## Maximum atomic spin moments for a set of crystals that contain boron

For 14 crystals that contain boron I calculated the maximum atomic spin moments with r2SCAN, running the calculations in VASP 6.6.1. The table lists the results. All structures come from an earlier relaxation with PBE+U, and I used them as they were. Unlike the other columns, the mean atomic mass needs no calculation beyond the formula.

\begin{tabular}{lrr}
\hline
crystal & mean atomic mass (u) & max. spin moment of an atom (μB) \\
\hline
SrNi2B2O7 (C2) & 28.22 & 1.86 \\
BaCr2B2O7 (C2) & 31.24 & 2.73 \\
MnPb2B2O6 (P2\_1/c) & 53.36 & 4.52 \\
Cd3Ni3B4O12 (R3) & 34.02 & 1.70 \\
Na4FeB2O6 (Pnnm) & 20.42 & 3.66 \\
Fe2B2O5 (P-1) & 23.70 & 3.67 \\
VB2O4F (P3\_2) & 19.44 & 1.92 \\
Sr3V3B2O12 (P-62m) & 31.46 & 1.10 \\
Ba2CoB6O12 (R-3) & 28.12 & 2.73 \\
Na2Cr2B2O7 (P2\_1/m) & 21.81 & 2.89 \\
SrVBO4 (Ccc2) & 30.48 & 1.86 \\
Na3CrB2O6 (P2\_1/c) & 19.88 & 2.85 \\
CrCdBO4 (Ccc2) & 34.17 & 2.84 \\
Mn3Cd3B4O12 (R3) & 33.51 & 4.52 \\
\hline
\end{tabular}

I could not find a clear link between the mean atomic mass and the maximum atomic spin moment in these data. The mean atomic mass hardly differs between Cd3Ni3B4O12 and Mn3Cd3B4O12, at 34.02 u and 33.51 u, yet the maximum atomic spin moment is 1.70 μB for Cd3Ni3B4O12 and 4.52 μB for Mn3Cd3B4O12. For the 3 crystals that contain strontium, the maximum atomic spin moment averages 1.61 μB, against 3.09 μB for the remaining ones.